Calculations with SevenNet-l3i5 in SevenNet gave the formation energy and elastic constant C33 of 14 crystals that contain niobium. The table shows the results. Unlike the other columns, the mean atomic mass is not computed. It is fixed by the formula.

```
crystal,formation energy (eV/atom),mean atomic mass (u),C33 (GPa)
NbMnFe4 (P-6m2),-0.08,62,280.18
TaNbSi3C5 (P3m1),-0.08,42,339.79
HfNbNi2 (P4/mmm),-0.28,97,233.34
Ta3NbAl4 (I4/mmm),-0.30,93,210.89
TiNbAl2Co8 (P3m1),-0.34,56,270.74
Sc2TaNbFe2Ru2 (P4mm),-0.36,85,141.55
Nb2V2SiGe (P4mm),-0.56,65,388.88
Li2NbSbS6 (R3),-0.63,42,52.11
NaNb2CuO6 (R3),-2.09,37,177.55
LiNbO3 (R-3c),-2.45,30,224.70
Na2TaNbO6 (P4/mmm),-2.51,42,415.77
KNaTaNbO6 (R3),-2.53,43,214.45
Sr2NbGaO6 (P4/mmm),-2.61,43,222.98
TaNbO4F2 (P4/mmm),-2.76,47,331.31
```

Na2TaNbO6 has the highest elastic constant C33 in the table, 415.77 GPa. Li2NbSbS6 has the lowest, 52.11 GPa. We find no clear link between the formation energy and the elastic constant C33 here. Compare Na2TaNbO6 and KNaTaNbO6. Their formation energy is almost equal, at -2.51 eV/atom and -2.53 eV/atom. Their elastic constant C33 differs, at 415.77 GPa and 214.45 GPa.